For 14 crystals of four elements, the density and volume per atom were calculated with MACE-MPA-0 using MACE, and the results are given below. The mean atomic mass requires no calculation beyond the formula itself.

```
crystal	structure	mean atomic mass (u)	density (g/cm³)	volume per atom (Å³)
TiTaWC3	P3m1	74.8	11.8	10.551
ZrHfCr2N4	Pmm2	53.7	8.9	9.998
HfTi2NbN4	P2/m	52.9	8.4	10.440
HfNbAlC	P6_3mc	77.6	8.2	15.780
TaVSi3Ge	P4mm	64.8	7.6	14.142
La2CuAgSb4	P-4m2	117.0	7.4	26.202
GaTlTeSe	Amm2	120.2	6.5	30.552
YTi2AuO6	Pmn2_1	47.8	6.5	12.244
TiFeBi2O6	Amm2	61.8	6.4	15.990
Ca3Hf3Al2C2	P-4m2	73.4	6.0	20.263
AlInAg2Se4	I-42m	84.2	5.2	27.115
Ga2Ag2SeS3	Fmm2	66.3	4.8	23.000
CsPbI2Br	P4/mmm	134.8	4.5	49.551
MgZnTeSe	P3m1	74.1	4.3	28.630
```

The largest volume per atom in the table belongs to CsPbI2Br (49.551 Å³), the smallest to ZrHfCr2N4 (9.998 Å³). Where the density is higher, the volume per atom is usually smaller. Compare GaTlTeSe and Ga2Ag2SeS3: the density is 6.5 g/cm³ for GaTlTeSe and 4.8 g/cm³ for Ga2Ag2SeS3, yet the volume per atom of GaTlTeSe, 30.552 Å³, is larger than that of Ga2Ag2SeS3, 23.000 Å³. GaTlTeSe has heavier atoms on average than Ga2Ag2SeS3, with 120.2 u against 66.3 u. That is why it is denser despite its larger volume per atom, since density is mean atomic mass over volume per atom. The 4 crystals that contain titanium have a mean volume per atom of 12.306 Å³, the others a mean of 24.523 Å³.